For 8 crystals that contain aluminium, the band gap and effective hole mass have been calculated with MN15-L, using VASP 6.6.1. The results are collected in the table below. Prior to these calculations, the crystal structures had been relaxed with r2SCAN. It should be stated that the mean atomic mass follows from the formula alone and is not a calculated quantity.

```
crystal,structure,band gap (eV),hole mass (mₑ),mean atomic mass (u)
ScAlO3,R-3c,5.2,0.91,23.99
Al2InSbP2,Imm2,0.4,0.37,58.75
AlB2AsP2,I-4m2,0.9,0.31,30.91
Al4SbAs3,Amm2,1.1,0.29,56.81
Al4GaAs5,I-4,1.8,0.29,55.23
AlGa2AsP2,I-4m2,1.7,0.29,50.55
AlIn2AsP2,I-4m2,1.6,0.24,65.58
Al4GaSb5,I-4,1.3,0.21,78.65
```

The effective hole mass ranges from 0.21 mₑ for Al4GaSb5 to 0.91 mₑ for ScAlO3. In general, the higher the mean atomic mass, the smaller the effective hole mass, with some exceptions.

One departure from the trend concerns Al2InSbP2 and AlGa2AsP2. With a mean atomic mass of 58.75 u, Al2InSbP2 lies above AlGa2AsP2 at 50.55 u, but its effective hole mass, 0.37 mₑ, is larger than that of AlGa2AsP2, 0.29 mₑ. For the 5 entries that contain arsenic, the mean effective hole mass amounts to 0.28 mₑ, as against 0.50 mₑ for the remainder. It should be stated that calculations of this kind do not establish whether all of these crystals can be made, and some of them exist only on paper.